Each row gives the calculated band gap, ionisation energy and electron affinity of one of 8 films that contain tellurium (rev-vdW-DF2, CP2K). Before these calculations, the structures were relaxed using PBEsol.

```
crystal	crystal structure	film	band gap (eV)	ionisation energy (eV)	electron affinity (eV)
Ge4SnTe5(010)	Cm	4.2 Å	0.417	4.41	4.0
Cu2GeTe3(100)	Imm2	4.3 Å	0.474	4.56	4.1
GeSnTe2(010)	Cm	4.3 Å	0.510	4.44	3.9
LiBiTeSe(100)	Pmn2_1	6.7 Å	0.648	5.06	4.4
GeSnSb2Te3Se2(010)	Cm	5.9 Å	0.761	4.57	3.8
CdHgTeSe(11-20)	R3m	6.7 Å	0.874	5.29	4.4
Cd5TeSe2S2(100)	Imm2	6.4 Å	1.576	5.74	4.2
BaAl2Te4(100)	I422	12.7 Å	1.766	5.45	3.7
```

Of all entries, BaAl2Te4(100) has the largest band gap, at 1.766 eV, while Ge4SnTe5(010) has the smallest, at 0.417 eV. The ionisation energy mostly rises with the band gap: a larger band gap tends to come with a higher ionisation energy.

Compare GeSnTe2(010) and Cu2GeTe3(100): the band gap is 0.510 eV against 0.474 eV, so larger for GeSnTe2(010), but the ionisation energy of GeSnTe2(010), 4.44 eV, is lower than the 4.56 eV of Cu2GeTe3(100). The 4 crystals that contain germanium have a mean band gap of 0.540 eV, the others one of 1.216 eV.